**How point defects in crystals that contain barium compare in change in volume per atom and distance to the site's neighbours**

Here are 11 point defects in crystals that contain barium with their change in volume per atom and distance to the site's neighbours. Every value comes from a SevenNet-0+D3(BJ) calculation run in SevenNet.

| crystal | crystal structure | defect | change in volume (%) | mean distance to neighbours (Å) |
|---|---|---|---|---|
| BaAl2O4 | P6_322 | 25% Pb | 8.4 | 2.19 |
| K2BaMgP2O8 | P-3m1 | Sn-doped, cell of 42 atoms | 4.7 | 1.94 |
| BaTiO3 | Amm2 | 8.33% Cd | 1.7 | 2.23 |
| Ba3Sr3P4O16 | C2/m | N-doped, cell of 26 atoms | 1.2 | 1.63 |
| BaBr2 | Pnma | I-doped, cell of 24 atoms | 1.1 | 3.54 |
| BaGeP2O8 | C2/m | F-doped, cell of 36 atoms | 0.3 | 1.63 |
| Ba2LaRuO6 | R-3 | N-doped, cell of 30 atoms | 0.1 | 1.73 |
| BaSrNiWO6 | F-43m | Rb-doped, cell of 40 atoms | 0.0 | 2.88 |
| BaCd2TeC | P3m1 | Br-doped, cell of 30 atoms | -0.1 | 3.33 |
| BaSrTi2O6 | Imm2 | V-doped, cell of 40 atoms | -0.5 | 1.97 |
| BaZrO3 | cubic perovskite | 14.3% Nb | -1.0 | 2.04 |

BaAl2O4 with 25% Pb has the largest change in volume per atom in the table, at 8.4 %, and BaZrO3 with 14.3% Nb the smallest, at -1.0 %. Knowing the distance to the site's neighbours of a crystal here tells you little about its change in volume per atom.